# Results for sulfur-doped crystals that contain oxygen: maximum gap near the Fermi level, change in volume per atom and distance to the site's neighbours

Each of the 9 sulfur-doped crystals that contain oxygen in the table was calculated with PBE in the unnamed plane-wave code, and the table gives the resulting maximum gap near the Fermi level, change in volume per atom and distance to the site's neighbours.

```
crystal	crystal structure	defect	max. gap near the Fermi level (eV)	change in volume (%)	mean distance to neighbours (Å)
MgZn2O3	Pmm2	S-doped, cell of 48 atoms	1.358	2.362	2.311
MgZn5O6	P3m1	S-doped, cell of 36 atoms	0.912	2.887	2.272
LaClO	P4/nmm	S-doped, cell of 48 atoms	3.060	0.207	3.490
Mg2ZnO3	P-3m1	S-doped, cell of 54 atoms	2.476	3.159	2.327
Si2N2O	Cmc2_1	S-doped, cell of 40 atoms	2.877	2.144	2.231
MgSeO4	Cmcm	S-doped, cell of 36 atoms	3.187	-1.470	1.498
SiO2	P6_322	S-doped, cell of 36 atoms	4.197	1.902	2.106
ZrTi3O8	C222	S-doped, cell of 36 atoms	2.030	2.882	2.391
TiO2	P4_2/mnm	S-doped, cell of 24 atoms	1.561	10.006	2.356
```

The maximum gap near the Fermi level ranges from 0.912 eV for S-doped MgZn5O6 to 4.197 eV for S-doped SiO2. Crystals with a larger maximum gap near the Fermi level tend to have a smaller change in volume per atom, though not in every case. A departure from this pattern is seen for S-doped Mg2ZnO3 and S-doped MgZn2O3. Their maximum gaps near the Fermi level are 2.476 eV and 1.358 eV, so S-doped Mg2ZnO3 has the larger maximum gap near the Fermi level, but the changes in volume per atom are 3.159 % and 2.362 %, so the change in volume per atom of S-doped Mg2ZnO3 is larger. Separating the table into crystals that contain zinc and those that do not gives mean maximum gaps near the Fermi level of 1.582 eV for the 3 in the first group and 2.819 eV for the rest.